Mean nearest-neighbour distance and surface energy of films with (0001) faces

For 8 films with (0001) faces, the mean nearest-neighbour distance and surface energy were calculated with PET-MAD-S 1.6, using UPET. The results are given in the following table.

```
crystal       crystal structure    film  mean nearest-neighbour distance (Å)  surface energy (J/m²)
In2O3(0001)                R-3c  12.1 Å                               2.0854                    1.4
Ti3Sn(0001)            P6_3/mmc   4.7 Å                               2.7737                    1.7
Ru(0001)                    hcp   4.2 Å                               2.5295                    2.7
Ag3Sn(0001)            P6_3/mmc   7.1 Å                               2.9457                    0.7
Pt2Si3(0001)           P6_3/mmc  12.1 Å                               2.4141                    1.2
InC(0001)              P6_3/mmc  10.0 Å                               2.2235                    0.5
Ti4Al3(0001)             P6_3/m   4.5 Å                               2.7360                    1.8
Zr(0001)                    hcp   5.2 Å                               3.0056                    1.6
```

Within this set, the surface energy gives no clear indication of the mean nearest-neighbour distance. The mean nearest-neighbour distance ranges from 2.0854 Å for In2O3(0001) to 3.0056 Å for Zr(0001).